This table gives the effective hole mass, effective electron mass and band gap for 6 crystals that contain arsenic. The values come from calculations with LDA, done in SIESTA. The crystal structures had been relaxed with PBEsol before these calculations. The column with the mean atomic mass is not a computed result. It is derived from the formula.

```
crystal             hole mass (mₑ)  electron mass (mₑ)  band gap (eV)  mean atomic mass (u)
Al2In2SbAsP2 (Pm)             0.13                 0.1          0.364                  67.8
Al2SbAs (R3m)                 0.19                 0.1          0.430                  62.7
Al3Ga2As4P (I-4m2)            0.19                 0.1          1.171                  55.1
AlB3As4 (P-43m)               0.23                 0.3          0.985                  44.9
Li3AsO4 (Pmn2_1)              2.86                 0.6          4.057                  20.0
GaAsP2Se6 (P2_1)              0.64                 0.6          0.491                  68.0
```

The table shows an inverse link. A higher mean atomic mass mostly comes with a smaller band gap. Al3Ga2As4P does not fit the pattern when set beside AlB3As4. Its mean atomic mass is higher (55.1 u against 44.9 u). Its band gap is larger (1.171 eV against 0.985 eV). The band gap is largest for Li3AsO4, with 4.057 eV. It is smallest for Al2In2SbAsP2, with 0.364 eV.

Whether each crystal can be made is not settled by such calculations. Some of them exist only on paper.